### Computed density and mean nearest-neighbour distance for crystals that contain cadmium

Using SevenNet at the SevenNet-l3i5 level, the density and mean nearest-neighbour distance were worked out for 15 crystals that contain cadmium, as the table shows. The mean atomic mass in the table was not a result of the calculations. It followed directly from the chemical formula.

```
crystal	density (g/cm³)	mean atomic mass (u)	mean nearest-neighbour distance (Å)
LaCdCuPd (F-43m)	8.2	105.32	3.020
ScCd3 (P6_3/mmc)	7.3	95.55	3.070
Cd2SnO4 (Pbam)	7.3	58.22	2.164
Ga2CdO4 (spinel)	6.3	45.12	2.059
Cd2SeS (R-3m)	6.3	83.96	2.797
CdCu2SnTe4 (I-42m)	5.8	108.58	2.668
Zn3CdO4 (Pm)	5.7	46.57	2.022
CdPbS2 (P3m1)	5.2	95.93	2.648
Cd2TeS (R3m)	5.1	96.12	2.668
MgZn2CdO4 (Cm)	5.1	41.43	2.024
Zn2Cd3Se2S3 (R3m)	4.8	72.21	2.470
Cd2SiGeAs2P2 (P1)	4.6	67.17	2.394
ZnCd3S4 (P-43m)	4.5	66.36	2.451
ZnCd2S3 (I-4m2)	4.4	64.40	2.474
Mg3CdF8 (Pmmm)	3.7	28.11	2.036
```

The largest mean nearest-neighbour distance belonged to ScCd3 (3.070 Å), the smallest to Zn3CdO4 (2.022 Å). Broadly, the crystals with the higher mean atomic masses were also those with the larger mean nearest-neighbour distances. A counterexample came from CdCu2SnTe4 and ScCd3: with 108.58 u the mean atomic mass of CdCu2SnTe4 was higher than the 95.55 u of ScCd3, but its mean nearest-neighbour distance of 2.668 Å was smaller than 3.070 Å.